The following table holds calculated lattice parameter c, density and volume per atom for 6 crystals of space group R-3. We run all calculations with PBEsol+D3 in SIESTA.

```
crystal,c (Å),density (g/cm³),volume per atom (Å³)
Al2O3,13.36,3.790,8.93
AlGaO3,13.20,5.264,9.13
CaCdC2O6,16.28,3.886,11.64
CdSnO3,14.80,7.101,13.05
KSbO3,18.07,4.447,15.60
KBiO3,18.05,5.684,17.30
```

The table places KSbO3 at one end of the lattice parameter c range, with 18.07 Å, and AlGaO3 at the other, with 13.20 Å. Most crystals that have a larger volume per atom also show a larger lattice parameter c. Compare AlGaO3 with Al2O3: AlGaO3 has the larger volume per atom, 9.13 Å³ against 8.93 Å³, while its lattice parameter c of 13.20 Å is smaller than the 13.36 Å of Al2O3.